The 8 crystals of space group P3_221 in the table below are compared by their mean nearest-neighbour distance and density, which were computed with UPET 0.3.1 at the PET-OMat-S level. The column for mean atomic mass follows from the formula alone and is therefore not a calculated result.

| crystal | mean atomic mass (u) | mean nearest-neighbour distance (Å) | density (g/cm³) |
|---|---|---|---|
| Te | 128 | 2.8853 | 6.0 |
| HgTe | 164 | 2.7368 | 8.1 |
| HgSe | 140 | 2.5343 | 7.9 |
| SiSe2 | 62 | 2.3182 | 3.9 |
| SnO2 | 50 | 1.9724 | 4.6 |
| GeO2 | 35 | 1.7658 | 4.0 |
| SiO2 | 20 | 1.6262 | 2.5 |
| CO2 | 15 | 1.4048 | 3.3 |

There is a tendency in the table for a higher mean atomic mass to go together with a larger mean nearest-neighbour distance, even if not every crystal fits it. An example that breaks the trend is HgTe, whose mean atomic mass of 164 u is higher than the 128 u of Te, but whose mean nearest-neighbour distance of 2.7368 Å is smaller than the 2.8853 Å of Te. At 2.8853 Å, the mean nearest-neighbour distance of Te is the largest in the table, whereas CO2 has the smallest mean nearest-neighbour distance, with 1.4048 Å.